We calculate the densities of 16 crystals of the CdI2 type with PBE in VASP and collect the values in the table below. We obtain the mean atomic mass from the formula, not from the calculations.

```
crystal	mean atomic mass (u)	density (g/cm³)
HfPb2	197.63	11.9
SnH2	40.24	5.0
CsC2	52.31	6.3
CsTi2	76.21	4.6
Pb2H	138.47	10.2
Dy2H	108.67	8.5
Pr2B	97.54	5.6
TaHg2	194.04	15.7
RhIr2	162.45	18.8
WF2	73.95	9.0
Cd2Te	117.47	6.8
BeTe2	88.07	6.4
TiW2	138.52	14.2
CdW2	160.03	15.2
Tl2S	146.94	7.5
PtRu2	132.41	15.2
```

CsTi2 shows the lowest density, 4.6 g/cm³, and RhIr2 the highest, 18.8 g/cm³. The table shows a tendency for the density to increase with the mean atomic mass. Pr2B breaks the pattern relative to WF2. Its mean atomic mass is higher (97.54 u against 73.95 u), and still its density is lower (5.6 g/cm³ against 9.0 g/cm³). We compare the two factors of the density. The mean atomic mass of Pr2B is higher, which raises its density, but its volume per atom of 28.78 Å³ exceeds the 13.59 Å³ of WF2 by enough that Pr2B is still the less dense crystal. Likewise, Tl2S shows a higher mean atomic mass than PtRu2 (146.94 u versus 132.41 u) and still has a density (7.5 g/cm³) that is lower than that of PtRu2 (15.2 g/cm³). The volume per atom explains the result. For Tl2S it is 32.67 Å³, for PtRu2 only 14.48 Å³. This difference more than makes up for the heavier atoms of Tl2S, so Tl2S has the lower density.